### Crystals of three elements: minimum direct gaps

The table below gives the minimum direct gaps of 12 crystals of three elements, calculated with HSE03 in VASP. The structures used had previously been relaxed with PBE. Mean atomic masses are taken from the formulae and do not come from the calculations.

```
crystal,mean atomic mass (u),minimum direct gap (eV)
ZrSi2C3 (P6_3mc),31,1.16
Al3SbAs2 (P3m1),59,1.20
Sn4SeS7 (R3m),65,1.55
ZnPbTe2 (R3m),132,1.74
TiSiO4 (Cmmm),23,2.31
TaNbO5 (Cmcm),51,2.35
CdPbS2 (P3m1),96,2.46
Rb3AuO2 (R-3c),81,2.99
Ce2ZrO6 (Immm),52,3.32
BaTi2O5 (C2/m),39,3.53
BaTiO3 (Amm2),47,4.07
K5ICl4 (P4/mmm),46,4.60
```

The largest minimum direct gap in the table belongs to K5ICl4, at 4.60 eV, and the smallest to ZrSi2C3, at 1.16 eV. Judged from this table, mean atomic mass and minimum direct gap are not related in any obvious manner.